A computational survey of density and mean nearest-neighbour distance in crystals of space group P-6m2

Using GPAW at the PBE level, I obtained the density and mean nearest-neighbour distance for 10 crystals of space group P-6m2, as tabulated below. The mean atomic mass in the table is not a result of the calculations but follows directly from each formula.

| crystal | density (g/cm³) | mean nearest-neighbour distance (Å) | mean atomic mass (u) |
|---|---|---|---|
| WMo2C3 | 10.9 | 2.20 | 68.63 |
| Ca2BiBr | 4.5 | 3.21 | 92.26 |
| Ti2GaAs3 | 5.5 | 2.64 | 65.04 |
| KZn4SbO3 | 4.7 | 2.15 | 52.26 |
| Ba6NaSc | 3.5 | 4.13 | 111.49 |
| KZn4BiO3 | 5.3 | 2.16 | 61.96 |
| ZnIn2GeO6 | 6.2 | 1.98 | 46.36 |
| LiYGa4 | 5.5 | 2.69 | 62.46 |
| Sc4GaIn | 4.6 | 2.92 | 60.73 |
| Na2SeO | 3.0 | 2.39 | 35.24 |

I observe a tendency for the mean nearest-neighbour distance to increase along with the mean atomic mass, with some exceptions. An exception is found for WMo2C3 and Sc4GaIn: the mean atomic mass of WMo2C3 is higher (68.63 u against 60.73 u), yet its mean nearest-neighbour distance is smaller (2.20 Å against 2.92 Å).

I find another exception in KZn4SbO3 and Na2SeO. With 52.26 u against 35.24 u, KZn4SbO3 has the higher mean atomic mass, but its mean nearest-neighbour distance is smaller than that of Na2SeO, at 2.15 Å compared with 2.39 Å. Ba6NaSc shows the largest mean nearest-neighbour distance in the table, 4.13 Å, while ZnIn2GeO6 shows the smallest, 1.98 Å.